**Exercise: Poisson's ratio, effective electron mass, elastic constant C44 and lattice parameter a for crystals of space group P6_3/mmc that contain sulfur**

The table lists the Poisson's ratio, effective electron mass, elastic constant C44 and lattice parameter a of 7 crystals of space group P6_3/mmc that contain sulfur. All values were calculated with PBEsol in VASP 6.6.1.

```
crystal  Poisson's ratio  electron mass (mₑ)  C44 (GPa)   a (Å)
LiNbS2              0.21                0.52      53.86  3.3292
NaNbS2              0.24                0.54      43.90  3.3803
AlInS3              0.33                0.15      43.01  3.9368
NaLiS               0.22                0.29      25.51  4.0984
CsLiS               0.23                0.33      16.36  4.2378
AlAuS2              0.34                0.30      12.38  3.5174
GaCuS2              0.38                0.29       4.01  3.5797
```

GaCuS2 has the highest Poisson's ratio in the table, 0.38. The lowest Poisson's ratio belongs to LiNbS2, with 0.21. Crystals with a higher elastic constant C44 mostly have a lower Poisson's ratio. Not every pair follows the trend. Take NaNbS2 and NaLiS, with an elastic constant C44 of 43.90 GPa and 25.51 GPa. The Poisson's ratio values are 0.24 and 0.22. So the Poisson's ratio of NaNbS2 is higher, against the trend. 3 crystals in the table contain lithium. Their mean Poisson's ratio is 0.22. The other crystals have a mean Poisson's ratio of 0.32.